# Calculated distance to the site's neighbours and change in volume per atom of point defects in crystals that contain antimony

For 8 point defects in crystals that contain antimony I computed distance to the site's neighbours and change in volume per atom at the PET-OMAD-S level in UPET. The table gives the values.

| crystal | crystal structure | defect | mean distance to neighbours (Å) | change in volume (%) |
|---|---|---|---|---|
| Al3InSb4 | P-43m | 6.25% Ge | 2.504 | −1.061 |
| Cu10Hg2Sb4S13 | I-42m | Ca-doped, cell of 29 atoms | 2.736 | 1.720 |
| AlGa2InSb4 | Pmm2 | 6.25% Ge | 2.529 | −1.290 |
| Ga5Sb3As2 | R3m | Si-doped, cell of 30 atoms | 2.393 | −1.870 |
| Al2SbAs | R3m | P-doped, cell of 28 atoms | 2.388 | −2.735 |
| Al7Sb6As | R3m | 14.3% Zn | 2.629 | −0.806 |
| Sb | C2/m | 12.5% Sn, −1% biaxial strain in the (10-10) plane | 2.964 | −0.608 |
| Sc6FeSb2 | P-62m | Ge-doped, cell of 27 atoms | 2.914 | −1.309 |

- As a rule, the distance to the site's neighbours is larger where the change in volume per atom is larger, though not in every case.
- An exception is Al3InSb4 with 6.25% Ge: its change in volume per atom (−1.061 %) is larger than that of Ge-doped Sc6FeSb2 (−1.309 %), yet its distance to the site's neighbours (2.504 Å) is smaller than that of Ge-doped Sc6FeSb2 (2.914 Å).
- I find the largest distance to the site's neighbours for Sb with 12.5% Sn (2.964 Å) and the smallest for P-doped Al2SbAs (2.388 Å).